This table holds band gaps for 9 crystals of space group Cmc2_1 that contain nitrogen. The values come from SCAN calculations run in VASP 6.6.1. The crystal structures had been relaxed with PBEsol before these calculations. The mean atomic mass needs no calculation, since the formula already fixes it.

| crystal | mean atomic mass (u) | band gap (eV) |
|---|---|---|
| Si3N2O3 | 20 | 3.7 |
| Al3PN2 | 23 | 2.9 |
| Ti2N2O | 28 | 2.4 |
| Al3P2N | 26 | 2.3 |
| Ti3N2O3 | 27 | 2.2 |
| B3P2N | 18 | 1.9 |
| Ge3N2O3 | 37 | 1.7 |
| Ti2SN2 | 31 | 1.6 |
| Nb3N2O3 | 44 | 0.0 |

Crystals with a larger band gap mostly have a lower mean atomic mass. Ti2N2O and B3P2N go against this. The band gap is 2.4 eV for Ti2N2O and 1.9 eV for B3P2N, while the mean atomic mass is 28 u for Ti2N2O and 18 u for B3P2N, so Ti2N2O has the higher mean atomic mass despite its larger band gap. The band gap ranges from 0.0 eV for Nb3N2O3 up to 3.7 eV for Si3N2O3.